The table below gives the estimated Vickers hardness and transverse speed of sound for 17 crystals that contain silicon. All numbers come from PET-MAD-S 1.6 calculations run in UPET 0.3.1.

| crystal | structure | estimated Vickers hardness (GPa) | transverse speed of sound (km/s) |
|---|---|---|---|
| Si3Ge2SnC2 | Cm | 9.9 | 3.74 |
| Si2GeSn5 | I-42m | 3.8 | 2.23 |
| Si3Ge4Sn3 | R3m | 4.9 | 2.60 |
| Si3Sn | P-4m2 | 6.3 | 3.40 |
| Si3Ge3Sn2C2 | R3m | 6.7 | 3.00 |
| Si2Ge3Sn | C222_1 | 6.0 | 2.94 |
| Si6GeSn | R3m | 6.8 | 3.66 |
| Si2Ge2SnC | P3m1 | 8.2 | 3.40 |
| Si5Sn7 | C2 | 4.5 | 2.50 |
| Si3Ge5 | P-43m | 6.8 | 3.24 |
| SiGe | Cm | 7.2 | 3.49 |
| Si9Ge5 | Cm | 7.6 | 3.80 |
| Si3Ge | C2/m | 7.9 | 4.08 |
| SiGeSn2 | P-4m2 | 3.7 | 2.21 |
| SiGe | R3 | 8.1 | 3.53 |
| Si6Ge5C | P31m | 9.4 | 3.96 |
| Si3Sn | C2/m | 6.5 | 3.45 |

The highest transverse speed of sound in the table belongs to Si3Ge (4.08 km/s). The lowest transverse speed of sound belongs to SiGeSn2 (2.21 km/s). Most crystals with a higher transverse speed of sound also show a higher estimated Vickers hardness. This does not have to hold for every pair.

The trend does not hold for Si6GeSn and Si2Ge2SnC. Si6GeSn has a transverse speed of sound of 3.66 km/s, while Si2Ge2SnC has 3.40 km/s. However, Si6GeSn has an estimated Vickers hardness of 6.8 GPa, which is lower than the 8.2 GPa of Si2Ge2SnC. Of the crystals in the table, 11 contain tin. Their mean transverse speed of sound is 3.01 km/s. The mean transverse speed of sound of all others is 3.68 km/s.